Table of Debye temperature, mean nearest-neighbour distance, maximum zone-centre phonon frequency without LO shift and elastic constant C11 for crystals that contain titanium

The Debye temperature, mean nearest-neighbour distance, maximum zone-centre phonon frequency without LO shift and elastic constant C11 given below were computed for 8 crystals that contain titanium at the PET-OMAD-S level, with UPET used for all runs.

<table>
<tr><th>crystal</th><th>structure</th><th>elastic Debye temperature (K)</th><th>mean nearest-neighbour distance (Å)</th><th>max. phonon at Γ, no LO shift (cm⁻¹)</th><th>C11 (GPa)</th></tr>
<tr><td>TiMoCN</td><td>P3m1</td><td>722.35</td><td>2.14</td><td>726.0</td><td>485.51</td></tr>
<tr><td>TiTa3C4</td><td>P4/mmm</td><td>551.98</td><td>2.17</td><td>720.2</td><td>508.10</td></tr>
<tr><td>TiTa5C6</td><td>P-3m1</td><td>522.46</td><td>2.20</td><td>701.8</td><td>495.77</td></tr>
<tr><td>Ti5V2C2N5</td><td>R3m</td><td>860.18</td><td>2.08</td><td>700.8</td><td>490.99</td></tr>
<tr><td>Ti3AlN4</td><td>P3m1</td><td>647.20</td><td>1.94</td><td>666.8</td><td>322.23</td></tr>
<tr><td>TiTaC2</td><td>P4/mmm</td><td>623.08</td><td>2.18</td><td>654.5</td><td>489.23</td></tr>
<tr><td>Ti3NbGe2</td><td>I4mm</td><td>379.16</td><td>2.62</td><td>340.8</td><td>170.86</td></tr>
<tr><td>Ti2CuAg</td><td>P4/mmm</td><td>300.37</td><td>2.68</td><td>238.1</td><td>142.10</td></tr>
</table>

The highest Debye temperature in the table is found for Ti5V2C2N5 (860.18 K), and the lowest Debye temperature for Ti2CuAg (300.37 K). Mean nearest-neighbour distance and Debye temperature run roughly against each other: the crystals with a larger mean nearest-neighbour distance mostly have a lower Debye temperature.

A counterexample is given by TiMoCN and Ti3AlN4. Although TiMoCN has the larger mean nearest-neighbour distance (2.14 Å against 1.94 Å), a higher Debye temperature is obtained for it (722.35 K against 647.20 K). A mean Debye temperature of 743.24 K is obtained for the 3 crystals that contain nitrogen, compared with 475.41 K for the others.